The following table gives the work function and density of states near the Fermi level for 11 films that contain nickel. These values come from LDA calculations carried out in CP2K. All structures used here were relaxed beforehand with PBEsol.

```
crystal	crystal structure	film	work function (eV)	DOS within 0.2 eV of the Fermi level (states/eV per atom)
Mn2CoNi(110)	P4/mmm	4.0 Å	4.4	1.2
AlNi(11-20)	P3m1	4.1 Å	4.4	0.9
GaNi2Sb(100)	Pmn2_1	7.3 Å	4.7	0.7
Ni2Ge(10-10)	P6_3/mmc	13.8 Å	4.8	0.7
LaNi2SiGe(110)	I4mm	6.2 Å	3.9	0.7
Al2CoNi(110)	P4/mmm	8.0 Å	4.9	0.6
Ni2P(10-10)	P-62m	20.1 Å	5.1	0.6
In2Ni3Bi2(001)	C2/m	15.4 Å	4.2	0.5
Al6Ni(11-20)	R-3m	7.0 Å	4.2	0.4
NiSi(010)	Pmmn	16.3 Å	5.0	0.3
Ni9Si16Sn2(311)	–	15 Å, Sn at the surface	4.5	0.2
```

Mn2CoNi(110) has the highest density of states near the Fermi level in the table, and Ni9Si16Sn2(311) has the lowest density of states near the Fermi level. Ordering the crystals by density of states near the Fermi level does not produce a recognizable trend in the work function. For the 3 crystals that contain silicon, the mean density of states near the Fermi level is 0.4 states/eV per atom. The remaining crystals average 0.7 states/eV per atom.